## Crystals of four elements and their mean nearest-neighbour distance, density and bulk modulus

All entries are calculated values: the mean nearest-neighbour distance, density and bulk modulus of 14 crystals of four elements, computed with MACE-MPA-0+D3(BJ) using MACE.

| crystal | structure | mean nearest-neighbour distance (Å) | density (g/cm³) | bulk modulus (GPa) |
|---|---|---|---|---|
| CdCu2GeTe4 | I-4 | 2.5971 | 6.00 | 48.0 |
| YSc3B4O12 | R32 | 1.5339 | 3.50 | 147.3 |
| Al7Ga2InP10 | Pm | 2.3642 | 3.02 | 94.3 |
| LaIn2SbO6 | P-3m1 | 2.1830 | 6.39 | 122.6 |
| Zr5HfSi2O16 | I-4m2 | 1.9121 | 6.07 | 242.3 |
| YAlGaN3 | Cm | 1.9645 | 4.94 | 161.9 |
| LaTi2AgO6 | P4/mmm | 2.0942 | 6.15 | 201.2 |
| MgAl4CdO8 | F-43m | 1.9434 | 4.38 | 186.6 |
| Y2GaInSe6 | P-6m2 | 2.6508 | 5.11 | 60.7 |
| CsLiTa2O6 | Fm-3m | 2.1869 | 7.53 | 183.9 |
| Y2Bi2Te3Se3 | Cm | 2.9317 | 6.57 | 35.8 |
| MgZnSiO4 | I2_12_12_1 | 1.7423 | 3.75 | 104.2 |
| Al6Ga2Te3Se5 | Pm | 2.4933 | 4.21 | 30.2 |
| WMoSe2S2 | P3m1 | 2.4522 | 7.26 | 58.1 |

The bulk modulus ranges from 30.2 GPa for Al6Ga2Te3Se5 to 242.3 GPa for Zr5HfSi2O16. Mean nearest-neighbour distance and bulk modulus are negatively correlated in this set: crystals whose mean nearest-neighbour distance is larger mostly have a lower bulk modulus. This does not apply to every pair. LaTi2AgO6 has a larger mean nearest-neighbour distance than YSc3B4O12 (2.0942 Å and 1.5339 Å) and nevertheless a higher bulk modulus (201.2 GPa and 147.3 GPa). The comparison of CsLiTa2O6 with MgZnSiO4 also departs from the trend. Although the mean nearest-neighbour distance of CsLiTa2O6 is larger (2.1869 Å compared with 1.7423 Å), its bulk modulus of 183.9 GPa is higher than the 104.2 GPa found for MgZnSiO4. For the crystals that contain tellurium, 3 in number, the bulk modulus averages 38.0 GPa. The others average 142.1 GPa.